## Crystals of four elements: effective electron mass and band gap

For 6 crystals of four elements I calculated the effective electron mass and band gap with r2SCAN, using the unnamed code, and collected the results in the table below. Before these calculations, the structures had been relaxed with a different method, PBE. Keep in mind that the mean atomic mass comes from the formula, not from the calculations.

| crystal | structure | electron mass (mₑ) | band gap (eV) | mean atomic mass (u) |
|---|---|---|---|---|
| HfGeSn4N8 | Pm | 0.18 | 0.752 | 60 |
| Al2Ga3SbAs4 | Imm2 | 0.07 | 0.800 | 68 |
| ZnCdSeS | Pmm2 | 0.13 | 1.377 | 72 |
| MgZnSi2P4 | P2_1 | 0.31 | 1.777 | 34 |
| SrAg4PbO4 | C2 | 0.76 | 2.116 | 79 |
| Y2Al3BN6 | Cm | 0.48 | 2.479 | 29 |

On the whole, effective electron mass and band gap rise together here. Where the effective electron mass is larger, the band gap is usually larger as well. HfGeSn4N8 and Al2Ga3SbAs4 go against the trend. The effective electron mass is larger for HfGeSn4N8 (0.18 mₑ versus 0.07 mₑ), but the band gap of HfGeSn4N8 (0.752 eV) is smaller than that of Al2Ga3SbAs4 (0.800 eV). If you sort by band gap, Y2Al3BN6 comes out on top with 2.479 eV and HfGeSn4N8 at the bottom with 0.752 eV.